### Crystals that contain antimony: minimum direct gap, density and volume per atom

Each of the 10 crystals that contain antimony below appears with its minimum direct gap, density and volume per atom. The values come from calculations with PBEsol in GPAW 26.7.0.

| crystal | structure | minimum direct gap (eV) | density (g/cm³) | volume per atom (Å³) |
|---|---|---|---|---|
| ZnPbSb4O12 | P-31m | 2.2 | 6.733 | 13.0 |
| GeSb2O5 | Cmc2_1 | 2.3 | 5.844 | 14.1 |
| IrSbSe | P2_13 | 1.4 | 11.075 | 19.6 |
| Al5Ga2InSb2As6 | Pm | 0.6 | 4.499 | 25.0 |
| BaCdSbF | P4/nmm | 0.3 | 6.463 | 25.1 |
| Na2Sb2TeSe3 | Pm | 1.0 | 5.098 | 26.6 |
| KBeSb | P6_3/mmc | 1.1 | 3.499 | 26.9 |
| Al5InSb4As2 | Cm | 0.5 | 4.432 | 27.7 |
| LiSbSe2 | P3m1 | 0.4 | 4.245 | 28.0 |
| KSnSb | P6_3mc | 0.4 | 4.355 | 35.5 |

- On the whole, the density falls as the volume per atom rises: where the volume per atom is larger, the density is mostly lower.
- Compare KSnSb with KBeSb: the volume per atom of KSnSb, 35.5 Å³, exceeds that of KBeSb, 26.9 Å³, yet the density of KSnSb, 4.355 g/cm³, is higher than the 3.499 g/cm³ of KBeSb.
- Heavier atoms make KSnSb denser than KBeSb, despite its larger volume per atom. Its mean atomic mass reaches 93 u, while that of KBeSb is 57 u.
- ZnPbSb4O12 has the smallest volume per atom of the set and KSnSb the largest, with 13.0 Å³ and 35.5 Å³.